**Computed band gaps for crystals that contain oxygen**

This table brings together 13 crystals that contain oxygen and their band gaps. The numbers come from PBE calculations run in CP2K. Before these calculations, all structures were relaxed with rVV10. We did not calculate the mean atomic mass. It is simply worked out from the chemical formula.

```
crystal,band gap (eV),mean atomic mass (u)
HfCuGe2O5 (P3m1),0.00,51.9
MoTeO6 (P2_1/m),0.00,39.9
HfNb2Ge3O9 (P4mm),0.00,48.4
Ti2PbBiO6 (R3),0.00,60.8
CdSnO2 (Cmc2_1),0.31,65.8
HfZnGe2O5 (P3m1),0.33,52.1
MgHfGe2O5 (P3m1),0.66,47.6
SrSnO2 (Cmc2_1),0.94,59.6
LiCoH4O4 (P-1),1.16,13.4
WMoO6 (P2_1/m),1.27,47.0
WMoO6 (Pmc2_1),1.32,47.0
GeSnO2 (Cmc2_1),1.47,55.8
ScTaPb2O6 (Pmm2),2.51,73.6
```

For these crystals, the mean atomic mass and the band gap appear to vary independently of each other. The 4 crystals that contain hafnium have a mean band gap of 0.25 eV. The others average 1.00 eV.